### Surface energy, electron affinity, ionisation energy and band gap computed for a set of films that contain tin

Using PBEsol in VASP 6.6.1, we computed the surface energy, electron affinity, ionisation energy and band gap of 9 films that contain tin. The table summarizes these results.

| crystal | crystal structure | film | surface energy (J/m²) | electron affinity (eV) | ionisation energy (eV) | band gap (eV) |
|---|---|---|---|---|---|---|
| SnF2(111) | fluorite | 6.7 Å | 0.1 | 1.706 | 5.513 | 3.806 |
| Sn2IF3(110) | Cmcm | 4.1 Å | 0.1 | 2.924 | 5.673 | 2.749 |
| ZnSnTeSe(11-20) | R3m | 10.2 Å | 0.2 | 3.814 | 4.827 | 1.013 |
| Ge2SnS3(11-20) | P3m1 | 7.7 Å | 0.2 | 3.891 | 4.738 | 0.847 |
| CuAgSnSe3(010) | Cm | 4.1 Å | 0.3 | 4.534 | 5.134 | 0.599 |
| ZnSnSbAs(11-20) | R3m | 10.6 Å | 0.5 | 4.500 | 4.850 | 0.350 |
| VSnO4(100) | Cmmm | 6.5 Å | 0.8 | 6.154 | 6.563 | 0.408 |
| Sn3PbO8(010) | Cmmm | 6.8 Å | 0.9 | 6.999 | 7.665 | 0.667 |
| CdSnO3(001) | Pnma | 8.2 Å | 1.2 | 5.894 | 6.649 | 0.755 |

Sn3PbO8(010) has the largest electron affinity in the table, at 6.999 eV. SnF2(111) has the smallest, at 1.706 eV. In most cases, the crystals with a larger electron affinity also have a higher surface energy.

CuAgSnSe3(010) and ZnSnSbAs(11-20) run against this trend. CuAgSnSe3(010) has the larger electron affinity (4.534 eV against 4.500 eV). Yet its surface energy is lower (0.3 J/m² against 0.5 J/m²). The mean electron affinity is 6.349 eV over the 3 crystals that contain oxygen. It is 3.562 eV over the remaining crystals.